The following table gathers 8 films with (100) faces, together with their surface energy and work function as calculated at the PBEsol level in VASP.

| crystal | crystal structure | film | surface energy (J/m²) | work function (eV) |
|---|---|---|---|---|
| TiTaSi4(100) | Amm2 | 7.1 Å | 2.0 | 4.71 |
| ZrGeSb(100) | P4/nmm | 3.8 Å | 1.4 | 4.13 |
| NbW(100) | Cmmm | 11.2 Å | 3.7 | 3.99 |
| Ga3SbS4(100) | I4/mmm | 8.1 Å | 0.3 | 4.26 |
| MnFe5(100) | C2/m | 10.2 Å | 3.1 | 4.36 |
| NbAs(100) | I4_1md | 3.4 Å | 2.0 | 4.90 |
| NiPdSiGe(100) | Pmn2_1 | 10.0 Å | 1.5 | 4.67 |
| Co2Sb(100) | P4/nmm | 3.7 Å | 1.4 | 4.45 |

The surface energy ranges from 0.3 J/m² for Ga3SbS4(100) up to 3.7 J/m² for NbW(100). If you compare the surface energy with the work function, you will not find a consistent pattern in this table. For the 3 crystals in the table that contain antimony, the surface energy averages 1.0 J/m². The other crystals have a mean surface energy of 2.5 J/m².